Calculated in-plane Young's modulus and mean nearest-neighbour distance for single layers

All values of in-plane Young's modulus and mean nearest-neighbour distance in this table come from PET-OMat-S+D3(BJ) calculations performed with UPET on 12 single layers.

| crystal | in-plane Young's modulus (N/m) | mean nearest-neighbour distance (Å) |
|---|---|---|
| Cd2AsPO6 | 49.8 | 1.791 |
| BP | 129.2 | 1.848 |
| CdAsO3 | 43.6 | 1.873 |
| AlP | 55.1 | 2.266 |
| GaS | 79.5 | 2.345 |
| Ga2SeS | 72.2 | 2.412 |
| PtSeS | 60.4 | 2.443 |
| WSeS | 89.7 | 2.455 |
| WMoSe4 | 102.5 | 2.533 |
| Al3Ga2InTe6 | 52.9 | 2.608 |
| WMoTe4 | 79.3 | 2.722 |
| BiSbTe3 | 44.6 | 3.048 |

Of all entries, CdAsO3 has the lowest in-plane Young's modulus at 43.6 N/m, whereas BP reaches 129.2 N/m, the highest in-plane Young's modulus listed. Within this set, the in-plane Young's modulus does not follow the mean nearest-neighbour distance in any obvious way.